## Table of change in volume per atom and distance to the site's neighbours for point defects in crystals that contain oxygen

VASP was used with PBEsol to calculate change in volume per atom and distance to the site's neighbours. The calculations cover 15 point defects in crystals that contain oxygen. The table below gives the results.

\begin{tabular}{lrrrr}
\hline
crystal & crystal structure & defect & change in volume (\%) & mean distance to neighbours (Å) \\
\hline
Mg2ZnCdO4 & P3m1 & 25\% Cl & 19.47 & 2.5759 \\
Ca3WO6 & P2\_1/c & 4.17\% Cl & 2.92 & 2.4933 \\
Ta2O5 & Cmmm & 20\% Cl & 19.11 & 2.3495 \\
MgO & rock salt & 6.25\% Bi & 8.09 & 2.3400 \\
Li2O & R-3m & Cd-doped, +1.6\% biaxial strain in the (111) plane, cell of 24 atoms & 12.92 & 2.2930 \\
MgAl2O4 & Cmcm & As-doped, cell of 70 atoms & 1.82 & 2.0984 \\
CdO & zinc blende & In-doped, cell of 32 atoms & -0.03 & 2.0866 \\
GaAgO2 & P6\_3/mmc & 12.5\% Sn & 3.64 & 2.0799 \\
IrO2 & P4\_2/mnm & F-doped, cell of 24 atoms & 1.08 & 2.0754 \\
MgZn4CdO6 & P3m1 & 5.56\% N & 0.06 & 1.9635 \\
MgZnO2 & P3m1 & 11.1\% Fe & 0.29 & 1.9529 \\
SrTiO3 & I4/mcm & 4.17\% N & 0.54 & 1.9409 \\
MnCr2O4 & spinel & Al-doped, cell of 28 atoms & -1.72 & 1.8234 \\
Ag2O & P4\_2/nnm & Zn-doped, −0.8\% biaxial strain in the (001) plane, cell of 24 atoms & -3.25 & 1.8232 \\
ZrHfSi2O8 & I-4 & N-doped, cell of 24 atoms & 0.82 & 1.7294 \\
\hline
\end{tabular}

Crystals with a larger distance to the site's neighbours mostly have a larger change in volume per atom as well. In-doped CdO and N-doped ZrHfSi2O8 are an example of an exception. Although the distance to the site's neighbours of In-doped CdO is larger, at 2.0866 Å against 1.7294 Å, its change in volume per atom is smaller, at -0.03 % against 0.82 %.

A further exception concerns Ca3WO6 with 4.17% Cl and Cd-doped Li2O. Of the two, Ca3WO6 with 4.17% Cl has the larger distance to the site's neighbours: 2.4933 Å compared with 2.2930 Å. Yet the change in volume per atom of Ca3WO6 with 4.17% Cl is smaller than that of Cd-doped Li2O: 2.92 % compared with 12.92 %. The change in volume per atom is largest for Mg2ZnCdO4 with 25% Cl (19.47 %) and smallest for Zn-doped Ag2O (-3.25 %). Compare Ta2O5 with 20% Cl with MgO with 6.25% Bi. Their distance to the site's neighbours values, 2.3495 Å and 2.3400 Å, are nearly the same. Their change in volume per atom values, 19.11 % and 8.09 %, are clearly different.